Crystals of space group P3m1: volume per atom and minimum direct gap

Here are 11 crystals of space group P3m1 together with their volume per atom and minimum direct gap. These values are calculated, not measured: the method is PBEsol, and the program is GPAW 26.7.0. One column is different: the mean atomic mass is simply taken from the formula of each crystal.

```
crystal       volume per atom (Å³)  minimum direct gap (eV)  mean atomic mass (u)
CuAgB2H8                       8.9                      2.5                  16.8
Sc2AsN                        19.6                      1.0                  44.7
GaInP2                        22.9                      0.7                  61.6
AlGa4InAs6                    23.8                      0.2                  72.5
Mg2Cd2SeS3                    24.4                      1.7                  56.1
Zn2CdTeSe2                    26.0                      0.5                  88.1
Sr2PH                         28.6                      1.5                  51.8
CaZnTeSe                      31.5                      1.4                  78.0
ZnCd3Te4                      32.3                      0.7                 114.1
Cd4Pb2Te3Se3                  34.1                      0.4                 123.6
Pb2SbI                        39.3                      0.6                 165.8
```

- The volume per atom ranges from 8.9 Å³ for CuAgB2H8 up to 39.3 Å³ for Pb2SbI.
- As a rule, mean atomic mass and volume per atom move together in this table. A higher mean atomic mass tends to come with a larger volume per atom, though not in every case.
- Compare AlGa4InAs6 and Sr2PH. AlGa4InAs6 has the higher mean atomic mass, 72.5 u against 51.8 u. But its volume per atom, 23.8 Å³, is smaller than the 28.6 Å³ of Sr2PH.